Crystals that contain oxygen: density and volume per atom

For 11 crystals that contain oxygen I calculated the density and volume per atom with PET-MAD-S 1.6, using UPET, and collected the results below.

\begin{tabular}{lrrr}
\hline
crystal & structure & density (g/cm³) & volume per atom (Å³) \\
\hline
MgSiO3 & R-3 & 3.805 & 8.76 \\
CuAgO4 & Amm2 & 6.152 & 10.59 \\
Ga2CO & P3m1 & 5.631 & 12.35 \\
ScGaO3 & R3c & 5.074 & 10.65 \\
LuH3O3 & P6\_3 & 6.601 & 8.12 \\
HfNb2Pb3O9 & Cmmm & 9.226 & 13.56 \\
Y2TaNbO8 & P-4m2 & 5.459 & 14.69 \\
InCuO2 & P6\_3/mmc & 6.400 & 13.65 \\
AlCuO2 & R-3m & 5.126 & 9.92 \\
Y2O3 & P4\_2/mcm & 4.686 & 16.00 \\
Mg6ZnCdO8 & P2/m & 4.762 & 9.84 \\
\hline
\end{tabular}

The density runs from 3.805 g/cm³ for MgSiO3 up to 9.226 g/cm³ for HfNb2Pb3O9. There is no clear trend linking density to volume per atom among these crystals. To get the density in g/cm³, divide the mean atomic mass (u) by the volume per atom (Å³) and multiply by 1.6605. The volume per atom hardly differs between HfNb2Pb3O9 (13.56 Å³) and InCuO2 (13.65 Å³), yet the density does: 9.226 g/cm³ against 6.400 g/cm³.